## Minimum direct gaps of crystals that contain lead

We calculated the minimum direct gaps of 9 crystals that contain lead. The method was LAK, and the runs were done in VASP. The mean atomic mass is the exception among the columns. It follows from the formula alone.

| crystal | mean atomic mass (u) | minimum direct gap (eV) |
|---|---|---|
| Pb2SeS (P4/nmm) | 131.36 | 1.1 |
| PbSe (rock salt) | 143.09 | 1.2 |
| PbS (rock salt) | 119.63 | 1.2 |
| PbTe (rock salt) | 167.40 | 1.4 |
| CaTi2PbO6 (Cmcm) | 43.90 | 1.8 |
| HfTi2Pb3O9 (P4mm) | 69.32 | 2.8 |
| ZrHfPb2O6 (P4/mmm) | 78.01 | 2.9 |
| SrSn2PbO6 (P4/mmm) | 62.82 | 3.4 |
| PbTiO3 (P4mm) | 60.61 | 3.4 |

Put the mean atomic mass next to the minimum direct gap. Where the mean atomic mass is higher, the minimum direct gap is mostly smaller. Not every pair follows this. For PbTe, the mean atomic mass is 167.40 u, above the 131.36 u of Pb2SeS. But the minimum direct gap of PbTe is 1.4 eV, which is larger than the 1.1 eV of Pb2SeS. Look at the 5 crystals that contain oxygen. On average their minimum direct gap is 2.9 eV. For the rest it is 1.2 eV.